This table gives calculated values of the work function and density of states near the Fermi level for 12 films that contain molybdenum. The calculations used r2SCAN+SOC and were carried out in the unnamed plane-wave code. Prior to these calculations, the structures were relaxed with r2SCAN.

| crystal | crystal structure | film | work function (eV) | DOS within 0.2 eV of the Fermi level (states/eV per atom) |
|---|---|---|---|---|
| MoB2(11-20) | P6/mmm | 10.6 Å | 5.30 | 0.5 |
| Ti2MoGe2(101) | P4/mbm | 12.3 Å | 4.00 | 0.6 |
| Ag2Mo3(100) | C2/m | 6.8 Å | 4.40 | 1.0 |
| Ta5W4Mo(101) | P4/mmm | 12.6 Å | 4.01 | 0.7 |
| WMo8(100) | I4/mmm | 9.4 Å | 3.76 | 0.9 |
| Nb4WMo5(110) | P4/mmm | 6.8 Å | 4.62 | 1.1 |
| WMo(100) | C2/m | 4.4 Å | 4.53 | 1.0 |
| MoAs2(110) | C2/m | 9.1 Å | 4.77 | 0.6 |
| Ni4Mo(101) | I4/m | 6.0 Å | 4.79 | 1.2 |
| RuMo(11-20) | WC type | 8.2 Å | 4.16 | 0.9 |
| Ru2Mo(110) | C2/m | 10.5 Å | 4.12 | 0.9 |
| TaNb4Mo5(110) | P4/mmm | 6.8 Å | 4.63 | 1.1 |

No evident connection between the work function and the density of states near the Fermi level can be discerned in these data. The work function ranges from 3.76 eV for WMo8(100) to 5.30 eV for MoB2(11-20).